# Calculated volumes per atom: crystals of three elements

The volumes per atom in the following table are calculated values. They were obtained with PBE in ABINIT 10.8.3 for 10 crystals of three elements. Keep in mind that the mean atomic mass is given by the formula. It is not an output of the calculations.

```
crystal   structure  volume per atom (Å³)  mean atomic mass (u)
LiAlO2         P3m1                 10.28                  16.5
MgV2O6        Fm-3m                 11.26                  24.7
LuPO4      I4_1/amd                 11.79                  45.0
TiAl2Ru3      P-3m1                 13.93                  67.5
AlBP2           R3m                 16.20                  24.9
AlAgS2        I-42d                 21.68                  49.7
Ga3As2P       I-4m2                 22.75                  65.0
Mg2AsBr         R3m                 29.95                  50.9
BaIF         P4/nmm                 30.50                  94.4
TiBi2S6        Fdd2                 35.76                  73.1
```

In most cases, the crystals whose volume per atom is larger are also those whose mean atomic mass is higher. AlAgS2 and TiAl2Ru3 go against this tendency. The volume per atom is 21.68 Å³ for AlAgS2 and 13.93 Å³ for TiAl2Ru3, so it is larger for AlAgS2, but the mean atomic mass of AlAgS2 is lower: 49.7 u compared with 67.5 u.

Mg2AsBr (volume per atom 29.95 Å³, mean atomic mass 50.9 u) and BaIF (volume per atom 30.50 Å³, mean atomic mass 94.4 u) show that two crystals with nearly equal volume per atom can differ clearly in mean atomic mass. The volume per atom ranges from 10.28 Å³ for LiAlO2 to 35.76 Å³ for TiBi2S6.